Point defects in crystals that contain selenium: calculated change in volume per atom, distance to the site's neighbours and maximum gap near the Fermi level

Using r2SCAN+D3(BJ) as implemented in the unnamed code, we computed the change in volume per atom, distance to the site's neighbours and maximum gap near the Fermi level of 9 point defects in crystals that contain selenium. The table below summarizes these values.

```
crystal     crystal structure                      defect  change in volume (%)  mean distance to neighbours (Å)  max. gap near the Fermi level (eV)
Mo4TeSe4S3                 Pm   P-doped, cell of 24 atoms                  −1.4                             2.41                               0.335
W4Se7S                     Pm   P-doped, cell of 24 atoms                  −1.1                             2.40                               0.653
Zn5HgSeS5                P3m1  Cl-doped, cell of 48 atoms                   1.4                             2.56                               1.080
HfSn3SeS7                 R3m  Sb-doped, cell of 48 atoms                   0.1                             2.62                               0.479
Cd3TeSe2                 P3m1                     12.5% P                  −1.4                             2.49                               0.821
MgSe                rock salt  Te-doped, cell of 54 atoms                   1.1                             2.83                               2.349
Mo3TeSeS4                  Cm   I-doped, cell of 45 atoms                   2.6                             2.72                               0.884
Se                     P3_121                     3.7% Al                  −5.1                             2.49                               0.279
SnSeS                    P2/m   P-doped, cell of 24 atoms                  −1.7                             2.58                               0.603
```

The values of the maximum gap near the Fermi level span from 0.279 eV, found for Se with 3.7% Al, to 2.349 eV, found for Te-doped MgSe. The maximum gap near the Fermi level and the change in volume per atom largely move together, so a larger maximum gap near the Fermi level mostly comes with a larger change in volume per atom. The trend does not hold for Cd3TeSe2 with 12.5% P and Sb-doped HfSn3SeS7. Although the maximum gap near the Fermi level of Cd3TeSe2 with 12.5% P, 0.821 eV, is larger than that of Sb-doped HfSn3SeS7, 0.479 eV, its change in volume per atom is smaller, at −1.4 % against 0.1 %.